I calculated the density of states near the Fermi level and volume per atom of 12 crystals of two elements with HISS, using the unnamed code, and the values are collected below.

```
crystal    structure  DOS within 0.2 eV of the Fermi level (states/eV per atom)  volume per atom (Å³)
HfMo2    cubic Laves                                                        0.3                17.738
Hf2N            Pnnm                                                        0.3                15.273
InCu5          P-62m                                                        0.2                13.431
VW3            Fm-3m                                                        0.3                14.991
InPd5          P-62m                                                        0.4                15.608
HfN        NiAs type                                                        0.2                11.498
Pt3Rh     Cu3Au type                                                        1.2                14.590
Zr2N            Pnnm                                                        0.3                15.886
Ti2N          rutile                                                        0.3                11.948
BaPb5         P6/mmm                                                        0.4                32.968
InAg5          P-62m                                                        0.2                18.266
HfW2     cubic Laves                                                        0.2                18.105
```

The volume per atom ranges from 11.498 Å³ for HfN to 32.968 Å³ for BaPb5. There is no clear pattern connecting the volume per atom with the density of states near the Fermi level in these data.